## Volume per atom and density across crystals of three elements

This table gives volume per atom and density for 7 crystals of three elements. Calculations done in SIESTA at the BLYP level. Measured volumes are usually slightly smaller than those from BLYP. The BLYP densities are therefore slightly too low.

```
crystal	structure	volume per atom (Å³)	density (g/cm³)
Cs3ScCl6	Fm-3m	38.566	2.826
Rb3ScCl6	Fm-3m	35.293	2.419
K3ScCl6	Fm-3m	32.700	1.904
YSc2P3	P4/mmm	21.180	3.551
Be4CdS5	R3m	16.945	3.026
Zn5CdO6	Cm	13.549	5.467
YSc2N3	P4/mmm	13.137	4.652
```

Crystals with a larger volume per atom mostly have a lower density. Not without exceptions. Cs3ScCl6 is an exception with respect to K3ScCl6. Its volume per atom is larger (38.566 Å³ against 32.700 Å³), but its density is higher (2.826 g/cm³ against 1.904 g/cm³).

The atoms of Cs3ScCl6 are heavier on average than those of K3ScCl6: 65.6 u against 37.5 u. That is why Cs3ScCl6 is denser even with the larger volume per atom. Density is mean atomic mass over volume per atom. 3 crystals contain chlorine. Their mean density is 2.383 g/cm³. The others average 4.174 g/cm³.